With PBE+U in VASP 6.6.1, the formation energy, volume per atom, band gap on the k-point mesh and maximum atomic spin moment were calculated for 10 crystals that contain lithium. The results are listed in the table. Zero stands for any gap under 0.1 eV.

```
crystal             formation energy (eV/atom)  volume per atom (Å³)  gap on the k-point mesh (eV)  max. spin moment of an atom (μB)
Li6NiOF6 (I4/mmm)                        -2.89                  8.59                           3.9                               1.8
LiNi6O6F (I4/mmm)                        -1.50                  9.26                           3.2                               1.8
Li2Cr3WO8 (Cmc2_1)                       -2.35                 10.56                           2.3                               2.9
Li2Fe2B2O7 (P-31c)                       -2.22                 11.64                           3.0                               4.2
LiInNiF6 (P-31c)                         -2.74                 11.84                           4.3                               1.9
Li2VOF4 (Cmcm)                           -3.05                 11.95                           1.7                               1.0
LiVCdF6 (P-31c)                          -3.00                 12.83                           2.6                               1.9
LiCoAgF4 (P2)                            -2.23                 13.51                           2.0                               2.8
RbLi2MnO3 (Pmmn)                         -1.83                 17.64                           1.1                               3.7
LiEuP (Pnma)                             -1.01                 21.13                           0.3                               6.7
```

A tendency is seen between band gap on the k-point mesh and volume per atom. Where the band gap on the k-point mesh is larger, the volume per atom is mostly smaller. Against this tendency, the volume per atom of LiInNiF6 (11.84 Å³) is larger than that of LiNi6O6F (9.26 Å³), although LiInNiF6 has a larger band gap on the k-point mesh (4.3 eV against 3.2 eV).